# Table of band gap and effective hole mass, crystals that contain sulfur

Calculated values of band gap and effective hole mass follow for 7 crystals that contain sulfur. Method: WC. Program: GPAW. Unlike the other columns, mean atomic mass is not a calculated value. It is set by the formula.

| crystal | structure | band gap (eV) | hole mass (mₑ) | mean atomic mass (u) |
|---|---|---|---|---|
| CaAl2S4 | spinel | 2.4 | 1.78 | 32 |
| TaCu3S4 | P-43m | 1.9 | 0.77 | 62 |
| CsInS2 | I4/mcm | 2.1 | 0.68 | 78 |
| Be3CdSe3S | R3m | 2.5 | 0.46 | 51 |
| ScAgS2 | P3m1 | 1.3 | 0.43 | 54 |
| LuAgS2 | R-3m | 1.9 | 0.31 | 87 |
| AlInHgTe2S2 | C2 | 0.7 | 0.24 | 95 |

The effective hole mass of CaAl2S4 is the largest in the set (1.78 mₑ). The effective hole mass of AlInHgTe2S2 is the smallest (0.24 mₑ). Sorting by effective hole mass roughly reverses the order by mean atomic mass. A larger effective hole mass mostly means a lower mean atomic mass. TaCu3S4 and Be3CdSe3S do not fit. With 0.77 mₑ against 0.46 mₑ, TaCu3S4 has the larger effective hole mass. Its mean atomic mass, 62 u, is nonetheless higher than that of Be3CdSe3S, 51 u. The same kind of exception occurs for CsInS2 and ScAgS2. CsInS2 has the larger effective hole mass, 0.68 mₑ compared with 0.43 mₑ. Its mean atomic mass, however, is higher, 78 u compared with 54 u.